# Crystals that contain titanium: computed volume per atom, Fermi velocity, formation energy and density of states near the Fermi level

The table lists the volume per atom, Fermi velocity, formation energy and density of states near the Fermi level of 8 crystals that contain titanium, which we calculate with optB88-vdW in SIESTA 5.4.2.

| crystal | structure | volume per atom (Å³) | mean Fermi velocity (×10⁵ m/s) | formation energy (eV/atom) | DOS within 0.2 eV of the Fermi level (states/eV per atom) |
|---|---|---|---|---|---|
| TiCo2Ni | P4/mmm | 11.56 | 2.31 | -0.38 | 1.0 |
| TiAlCu2 | P4mm | 13.92 | 3.81 | -0.20 | 0.6 |
| TiTaMo2 | P2/m | 16.46 | 3.90 | -0.10 | 1.2 |
| Ti2Pd | I4/mmm | 16.09 | 3.96 | -0.48 | 0.7 |
| TiGa | P4/mmm | 15.77 | 4.25 | -0.44 | 0.7 |
| TiMoCN | P4/mmm | 10.17 | 5.69 | -0.91 | 0.6 |
| TiN | rock salt | 9.63 | 6.94 | -2.19 | 0.4 |
| ZrTiN2 | P4/mmm | 11.07 | 6.94 | -2.14 | 0.4 |

Crystals with a higher Fermi velocity mostly have a lower formation energy. A case that does not fit is the comparison of TiTaMo2 (Fermi velocity 3.90 ×10⁵ m/s, formation energy -0.10 eV/atom) with TiCo2Ni (Fermi velocity 2.31 ×10⁵ m/s, formation energy -0.38 eV/atom), where the higher Fermi velocity is accompanied by a higher formation energy. The mean formation energy is -1.75 eV/atom among the 3 crystals that contain nitrogen and -0.32 eV/atom among the others.